We report the Poisson's ratio and volume per atom of 13 crystals that contain phosphorus. Every value results from a calculation with LDA in CP2K.

```
crystal,structure,Poisson's ratio,volume per atom (Å³)
Na3PS4,I-43m,0.302,19.703
MgSiP2,I-42d,0.302,20.396
Al4AsP3,Pm-3m,0.300,16.181
In6SbAsP4,C222,0.297,26.697
Al3P2N,P3m1,0.283,16.438
AlGaInP3,P3m1,0.269,21.478
Al4AsP3,I-42m,0.264,20.552
Al3AsP2,P3m1,0.263,20.752
Al2AsP,Pmn2_1,0.262,21.124
Al2GaSbP2,P3m1,0.258,22.445
Ga2AsP,R3m,0.241,20.933
AsP,R3m,0.178,17.946
PNO,I2_12_12_1,0.118,12.052
```

MgSiP2 and In6SbAsP4 have nearly the same Poisson's ratio (0.302 and 0.297) but clearly different volume per atom (20.396 Å³ and 26.697 Å³). The entries do not reveal a consistent dependence of the volume per atom on the Poisson's ratio.